### Calculated net spin moments per atom for crystals of space group P4/mmm that contain nickel

Computed values of the net spin moments per atom are given for 8 crystals of space group P4/mmm that contain nickel. We used r2SCAN within VASP. Structural relaxation preceded these calculations and used PBE. Unlike the other columns, the mean atomic mass comes from the formula.

| crystal | net moment per atom (μB) | mean atomic mass (u) |
|---|---|---|
| Al3Ni12Hg | 0.25 | 61.62 |
| CoNi9Pt2 | 0.80 | 81.44 |
| MnNi9Pt2 | 0.93 | 81.11 |
| FeNi2Mo | 0.98 | 67.30 |
| MnFe2Ni9 | 1.36 | 57.91 |
| MnFeNi6 | 1.37 | 57.87 |
| FeCoNi2 | 1.51 | 58.04 |
| FeNi | 1.73 | 57.27 |

Among these crystals, the net spin moment per atom is largest for FeNi (1.73 μB). It is smallest for Al3Ni12Hg (0.25 μB). Crystals with a higher mean atomic mass tend to have a smaller net spin moment per atom. The trend is not strict. An exception appears for MnNi9Pt2 and Al3Ni12Hg. Their mean atomic masses are 81.11 u and 61.62 u, so the mean atomic mass of MnNi9Pt2 is higher. Their net spin moments per atom are 0.93 μB and 0.25 μB, so the net spin moment per atom of MnNi9Pt2 is larger. For the 5 crystals that contain iron, the net spin moment per atom averages 1.39 μB. For the others, it averages 0.66 μB.